For 18 films with (11-20) faces, the work function, mean nearest-neighbour distance and band gap were calculated with PBE using the unnamed code. The results are collected in the following table.

```
crystal             crystal structure                    film  work function (eV)  mean nearest-neighbour distance (Å)  band gap (eV)
Si3Ge2Sn2C3(11-20)                R3m                   5.4 Å                 4.7                               1.9934           0.00
Si2GeC(11-20)                     R3m                   5.2 Å                 4.8                               2.0016           0.00
Ti3WC4(11-20)                    R-3m                   6.1 Å                 3.9                               2.0357           0.00
HfMoN2(11-20)                   P-6m2                   9.1 Å                 2.9                               2.0539           0.00
TaVC2(11-20)                     R-3m                   4.6 Å                 4.2                               2.0798           0.00
Nb3VC2(11-20)                    P3m1                   9.3 Å                 3.3                               2.0852           0.00
NbN(11-20)                  NiAs type                   8.9 Å                 3.9                               2.1211           0.00
ZrHfNbN3(11-20)                  P3m1                   9.6 Å                 3.2                               2.1428           0.00
CoPtSi4(11-20)                   R-3m                   3.9 Å                 4.7                               2.3015           0.00
NiPtSi(11-20)                    P3m1                   5.8 Å                 4.9                               2.3157           0.00
Si9Pb(11-20)                      R3m                   7.9 Å                 4.6                               2.3779           0.00
Co2Ni3Cu2(11-20)                  R3m                   6.2 Å                 4.5                               2.4038           0.00
Al4NiCu2(11-20)                   R3m                   5.5 Å                 4.3                               2.5222           0.00
NaCu4Sb2(11-20)                  R-3m                   4.3 Å                 4.2                               2.6120           0.00
CuAuSn2(11-20)                  P-6m2                   4.3 Å                 4.3                               2.6127           0.00
TiAl4(11-20)                     R-3m                   8.8 Å                 3.7                               2.7448           0.00
AgAuPdSn(11-20)                     –  8 Å, Ag at the surface                 4.8                               2.7585           0.00
CaEu(11-20)                   WC type                  11.7 Å                 2.6                               3.8300           0.00
```

The work function and the mean nearest-neighbour distance do not appear to be related in any clear way here. The largest mean nearest-neighbour distance in the table belongs to CaEu(11-20), at 3.8300 Å. The smallest belongs to Si3Ge2Sn2C3(11-20), at 1.9934 Å.